In the following table, 6 sheets that contain tellurium are compared by their layer spacing, interlayer binding energy and electron affinity. These values come from calculations with PBE+D3(BJ) in Quantum ESPRESSO.

```
crystal                      form  layer spacing (Å)  binding energy of the two layers (J/m²)  electron affinity (eV)
Bi2Te3       parallel, Te over Te             11.335                                     0.23                    4.28
BiSbTe3   turned 180°, Te over Sb             10.264                                     0.44                    4.27
InTe      turned 180°, Te over In              8.798                                     0.30                    4.11
Sb2Te3       parallel, Te over Sb             10.339                                     0.40                    4.17
Bi2TeSe2     parallel, Se over Se             10.806                                     0.22                    4.73
Bi2Te2Se  turned 180°, Te over Te             11.074                                     0.23                    4.45
```

Looking at the electron affinity, the two ends of the range are Bi2TeSe2 with 4.73 eV and InTe with 4.11 eV. In most cases, a crystal with a higher interlayer binding energy has a smaller electron affinity. An exception is BiSbTe3: its interlayer binding energy is higher than that of InTe (0.44 J/m² against 0.30 J/m²), yet its electron affinity is larger (4.27 eV against 4.11 eV).